# Crystals of space group Pmn2_1 that contain gallium: calculated band gaps

Calculations with PBE, carried out in CP2K 2026.2, provide the band gaps of the 8 crystals of space group Pmn2_1 that contain gallium listed below. All crystal structures had been relaxed with PBEsol before the present calculations were made. Unlike the other columns, the mean atomic mass derives from the chemical formula alone.

| crystal | band gap (eV) | mean atomic mass (u) |
|---|---|---|
| GaAl3N4 | 3.375 | 25.8 |
| GaAlN2 | 2.928 | 31.2 |
| GaAlAs2 | 1.056 | 61.6 |
| Ga2AsP | 0.893 | 61.3 |
| ScTaGa2 | 0.000 | 91.3 |
| GaPt2Sb | 0.000 | 145.4 |
| Hf2GaSi | 0.000 | 113.7 |
| GaNi2Sb | 0.000 | 77.2 |

As a rule, though not without exceptions, the crystals with the higher mean atomic mass are those with the smaller band gap. One exception is GaAlAs2, compared with Ga2AsP. Although the mean atomic mass of GaAlAs2 is higher (61.6 u against 61.3 u), its band gap (1.056 eV) is larger than that of Ga2AsP (0.893 eV). The 3 crystals that contain aluminium have a mean band gap of 2.453 eV, compared with 0.179 eV for the remaining crystals.